Density and formation energy across crystals of space group P4/mmm

Below are density and formation energy of 13 crystals of space group P4/mmm. None of the values is measured. They were computed in UPET 0.3.1 with PET-OMat-S.

```
crystal      density (g/cm³)  formation energy (eV/atom)
AuHg2                  12.83                        0.08
SnSb                    6.77                        0.04
Zn2CrAu                10.26                        0.03
Fe5Co2Ni2Pd             8.60                        0.01
Fe2Co5Ni2Si             8.34                       -0.09
Cu3Pt                  12.52                       -0.09
Ti2CoCu                 6.56                       -0.22
GePb3Te4                7.43                       -0.30
InPt5Si                16.30                       -0.54
Pb2SeS                  7.63                       -0.55
Ti3Pd5                  8.94                       -0.63
Al3RhRu2                7.89                       -0.80
YHfN2                   9.45                       -1.76
```

No clear trend links the formation energy to the density here. For density, InPt5Si leads with 16.30 g/cm³. Ti2CoCu comes last with 6.56 g/cm³. InPt5Si and Pb2SeS match closely in formation energy (-0.54 eV/atom, -0.55 eV/atom). They part clearly in density (16.30 g/cm³, 7.63 g/cm³).